**Comparing formation energy and band gap across crystals that contain lead**

Below are 7 crystals that contain lead. Their formation energy and band gap come from calculations with PBEsol in Quantum ESPRESSO 7.5.

| crystal | structure | formation energy (eV/atom) | band gap (eV) |
|---|---|---|---|
| SrZrSnPbO6 | P4/mmm | -2.398 | 1.972 |
| GeSn2Pb | P3m1 | 0.168 | 0.000 |
| HgPb3Se4 | R3m | -0.262 | 0.315 |
| SnPb2SeS2 | I4/mmm | -0.521 | 0.000 |
| HfTaPb2O6 | P4/mmm | -2.346 | 0.000 |
| Pb5Se4S | I4/mmm | -0.540 | 0.152 |
| Cd2SnPb2Se5 | R3m | -0.486 | 0.245 |

There is no clear trend between band gap and formation energy in this set of crystals.

Measured band gaps are usually larger than those calculated with PBEsol.